**Minimum direct gap, electron affinity and ionisation energy for a set of films with (11-20) faces**

The minimum direct gap, electron affinity and ionisation energy of 14 films with (11-20) faces were obtained from HSE06@PBE calculations run in GPAW, and the results are tabulated here. The geometries used here came from an earlier relaxation with PBE.

```
crystal	crystal structure	film	minimum direct gap (eV)	electron affinity (eV)	ionisation energy (eV)
CsNaCl2(11-20)	R-3m	11.1 Å	5.4	1.215	6.632
K2NaCl3(11-20)	P-3m1	8.6 Å	5.6	1.385	7.020
CaCN2(11-20)	R-3m	3.7 Å	4.6	1.639	6.229
BN(11-20)	wurtzite	8.9 Å	5.8	2.232	7.528
Na3Li3Sb2(11-20)	P3m1	10.1 Å	1.3	2.464	3.724
SiGe5(11-20)	P3m1	6.1 Å, H-capped	2.1	3.148	5.041
Zn2SeS(11-20)	P3m1	9.9 Å	3.1	3.486	6.606
MgCdSeS(11-20)	P3m1	6.3 Å	3.1	3.497	6.591
Ga2AsP(11-20)	P3m1	7.9 Å	2.4	3.546	5.724
ZnCdTeSe(11-20)	P3m1	8.7 Å	2.3	3.781	6.108
Zn6Cd2S7O(11-20)	–	8 Å, O at the surface	3.1	3.782	6.854
GaBP2(11-20)	P3m1	7.1 Å	1.9	3.900	5.560
Ge2SnTe2Se(11-20)	P3m1	8.4 Å	1.2	3.934	5.015
Al2GaP3(11-20)	P3m1	7.8 Å	2.3	4.009	6.113
```

- The ionisation energy tended to follow the minimum direct gap. Crystals whose minimum direct gap was larger generally showed a higher ionisation energy.
- CaCN2(11-20) and Zn2SeS(11-20) went against this. With a minimum direct gap of 4.6 eV, CaCN2(11-20) exceeded Zn2SeS(11-20), at 3.1 eV, yet the ionisation energy of CaCN2(11-20) was 6.229 eV and thus lower than the 6.606 eV of Zn2SeS(11-20).
- The calculated ionisation energy was highest for BN(11-20) (7.528 eV) and lowest for Na3Li3Sb2(11-20) (3.724 eV).